Crystals with the zinc-blende structure: volume per atom and density

Using UPET 0.3.1 and PET-MAD-S 1.6+D3(BJ), the volume per atom and density were calculated for 11 crystals with the zinc-blende structure. The results are tabulated below. The mean atomic mass given in the table is derived from the composition alone.

| crystal | volume per atom (Å³) | density (g/cm³) | mean atomic mass (u) |
|---|---|---|---|
| ScP | 25.55 | 2.5 | 37.97 |
| BP | 11.55 | 3.0 | 20.89 |
| ScN | 14.25 | 3.4 | 29.48 |
| AlAs | 22.58 | 3.7 | 50.95 |
| MgTe | 33.07 | 3.8 | 75.95 |
| TiC | 12.95 | 3.8 | 29.94 |
| CdS | 24.97 | 4.8 | 72.23 |
| BeTe | 22.21 | 5.1 | 68.31 |
| CdTe | 34.51 | 5.8 | 120.00 |
| GeC | 11.81 | 6.0 | 42.32 |
| HgSe | 29.28 | 7.9 | 139.78 |

The mean atomic masses and volumes per atom broadly follow each other: where the mean atomic mass is higher, the volume per atom is mostly larger too. One departure concerns BeTe and ScP. The mean atomic mass is 68.31 u for BeTe and 37.97 u for ScP, while the volume per atom is 22.21 Å³ and 25.55 Å³ respectively, so the volume per atom of BeTe is smaller despite the higher mean atomic mass.

A mean volume per atom of 29.93 Å³ is found for the 3 crystals that contain tellurium, against 19.12 Å³ for all other entries. The largest volume per atom in the table belongs to CdTe (34.51 Å³), and the smallest to BP (11.55 Å³).